Unnamed-code calculations with r2SCAN supplied the minimum direct gap and electron affinity of the 11 films with (11-20) faces tabulated below.

\begin{tabular}{lrrrr}
\hline
crystal & crystal structure & film & minimum direct gap (eV) & electron affinity (eV) \\
\hline
GaInP2(11-20) & P3m1 & 8.0 Å & 2.13 & 3.68 \\
SiGe(11-20) & P-6m2 & 5.9 Å, H-capped & 2.84 & 3.02 \\
Cd4TeS3(11-20) & R-3m & 3.9 Å & 1.43 & 4.03 \\
SrCdSnH2(11-20) & P3m1 & 11.9 Å & 0.88 & 3.76 \\
ScInCu2O4(11-20) & P-3m1 & 8.1 Å & 0.80 & 3.59 \\
Al2PN(11-20) & P3m1 & 10.5 Å & 1.39 & 3.78 \\
Y3In2N5(11-20) & R-3m & 6.9 Å & 0.84 & 2.81 \\
Mg2SeS(11-20) & – & 8 Å, S at the surface & 3.74 & 2.86 \\
BP(11-20) & wurtzite & 7.9 Å & 1.88 & 4.54 \\
CdHClO(11-20) & P6\_3mc & 3.7 Å & 4.03 & 3.81 \\
Si2GeSn(11-20) & P3m1 & 4.0 Å, H-capped & 3.05 & 2.74 \\
\hline
\end{tabular}

- The electron affinity ranges from 2.74 eV for Si2GeSn(11-20) to 4.54 eV for BP(11-20).
- Sorting the table by minimum direct gap does not bring the electron affinities into any clear order.
- The 3 crystals that contain phosphorus have a mean electron affinity of 4.00 eV. The others average 3.33 eV.